# Computed band gap, density and volume per atom of crystals that contain oxygen

This table collects calculated band gap, density and volume per atom for 10 crystals that contain oxygen. The calculations used PBEsol and were carried out in VASP. The column for mean atomic mass is derived from the formula of each crystal and involves no calculation.

```
crystal    structure  mean atomic mass (u)  band gap (eV)  density (g/cm³)  volume per atom (Å³)
BaHfSi3O9      P-6c2                 38.86           4.79              4.6                 14.11
HfCdSi2O7         C2                 41.73           3.65              5.7                 12.20
BaSrHf2O6        R3m                 67.79           3.62              8.0                 14.01
ZrTiO4          Pnc2                 33.85           3.12              5.0                 11.24
Mg5CdO6         C2/m                 27.49           2.86              4.6                 10.02
CaZnCd2O4       Amm2                 49.28           0.52              5.4                 15.29
VO         NiAs type                 33.47           0.00              6.5                  8.50
Li7InO4         Pmmm                 18.95           0.00              2.8                 11.13
La6TiVO12      P-62m                 56.21           0.00              4.7                 19.75
Sr2MnTeO6       I4/m                 45.38           0.00              5.9                 12.83
```

As a rule, the volume per atom rises as the mean atomic mass rises, although individual crystals deviate. The tendency does not hold for BaSrHf2O6 and CaZnCd2O4. Although BaSrHf2O6 has a higher mean atomic mass (67.79 u against 49.28 u), its volume per atom is smaller (14.01 Å³ against 15.29 Å³). The volume per atom ranges from 8.50 Å³ for VO to 19.75 Å³ for La6TiVO12.